The table lists the elastic constant C11 and formation energy of 14 crystals that contain lead, calculated with SevenNet-l3i5 in SevenNet.

| crystal | C11 (GPa) | formation energy (eV/atom) |
|---|---|---|
| HgPbSe2 (P3m1) | 41.92 | -0.3035 |
| CdPbSb4O12 (P-31m) | 215.37 | -1.4091 |
| CdPbSe2 (R3m) | 43.16 | -0.5073 |
| NiCu2Pb (Heusler) | 79.67 | 0.2653 |
| GaPd5Pb (R3m) | 159.48 | -0.3237 |
| HfTiPb2O6 (R3m) | 207.86 | -2.4320 |
| ZnPbSb4O12 (P-31m) | 218.61 | -1.3994 |
| HgPbS2 (R-3m) | 74.93 | -0.2461 |
| TiPbTeO2 (P4/mmm) | 220.78 | -1.2797 |
| FePb2 (I4/mcm) | 95.51 | 0.3285 |
| SiSnPbC (P3m1) | 66.07 | 0.5951 |
| Ba2HfPbO6 (I4/m) | 223.06 | -2.5450 |
| CrPb2 (P6_222) | 56.05 | 0.4678 |
| Ge3Sn4Pb (P3m1) | 58.74 | 0.0727 |

Ba2HfPbO6 and HgPbSe2 mark the two ends of the range in elastic constant C11, with 223.06 GPa and 41.92 GPa. In general, the elastic constant C11 decreases as the formation energy increases, though not in every case. FePb2 and CdPbSe2 go against this. FePb2 has the higher formation energy (0.3285 eV/atom against -0.5073 eV/atom), yet its elastic constant C11, 95.51 GPa, is higher than that of CdPbSe2, 43.16 GPa. Crystals that contain oxygen, 5 in number, average 217.14 GPa in elastic constant C11, compared with 75.06 GPa for the rest.